### Crystals of space group R-3m: volume per atom and density

The table holds calculated volume per atom and density of 9 crystals of space group R-3m. Method: r2SCAN. Program: the unnamed code. The mean atomic mass follows directly from the formula. It was not calculated.

| crystal | mean atomic mass (u) | volume per atom (Å³) | density (g/cm³) |
|---|---|---|---|
| Cs | 132.9 | 125.4 | 1.8 |
| I | 126.9 | 38.7 | 5.5 |
| Ba2TeS | 108.6 | 38.2 | 4.7 |
| Na | 23.0 | 37.5 | 1.0 |
| Mg | 24.3 | 22.7 | 1.8 |
| Se | 79.0 | 22.3 | 5.9 |
| Y2AsN | 66.7 | 19.2 | 5.8 |
| HgH | 100.8 | 14.2 | 11.8 |
| Rh | 102.9 | 13.8 | 12.4 |

Crystals with a higher density mostly have a smaller volume per atom. I does not follow this. Its density is higher than that of Mg, 5.5 g/cm³ against 1.8 g/cm³. Yet its volume per atom is larger: 38.7 Å³ against 22.7 Å³.

Density is mean atomic mass divided by volume per atom. For I the volume per atom is larger than for Mg. But the mean atomic mass is 126.9 u against 24.3 u. The heavier atoms make I the denser crystal. The volume per atom is largest for Cs (125.4 Å³) and smallest for Rh (13.8 Å³).